### Mean nearest-neighbour distance and effective electron mass across crystals that contain selenium

Below are the mean nearest-neighbour distance and effective electron mass of 16 crystals that contain selenium, each calculated with r2SCAN using VASP.

```
crystal	structure	mean nearest-neighbour distance (Å)	electron mass (mₑ)
ZrZnCu2Se4	I-42m	2.45	0.630
Mg6Te4SeS	P3	2.62	0.230
Pb2SeS	P-4m2	2.89	0.439
LiScSe2	I4_1/amd	2.69	0.441
ZnAl2Se4	I-4	2.41	0.215
Ca3SeS2	P-6m2	2.88	0.605
Zn3CdTeSe2S	Pmm2	2.44	0.126
Cd12TeSe2S9	P31m	2.57	0.134
Cd10Te8SeS	Pm	2.76	0.101
GaCuSe2	I-42d	2.41	0.076
Zn4Hg2SeS5	P3m1	2.39	0.101
Zn3CdSeS3	Amm2	2.39	0.169
Ag4SeSO8	F222	1.80	0.417
Cd6TeSe3S2	Pm	2.61	0.105
Cd6Te4SeS	Cm	2.70	0.095
MgBe3Se4	P-43m	2.30	0.403
```

The largest effective electron mass in the table belongs to ZrZnCu2Se4, at 0.630 mₑ, and the smallest to GaCuSe2, at 0.076 mₑ. Across this table, knowing the effective electron mass says little about the mean nearest-neighbour distance. Mean effective electron mass: 0.122 mₑ for the 6 crystals that contain cadmium, 0.356 mₑ for all others.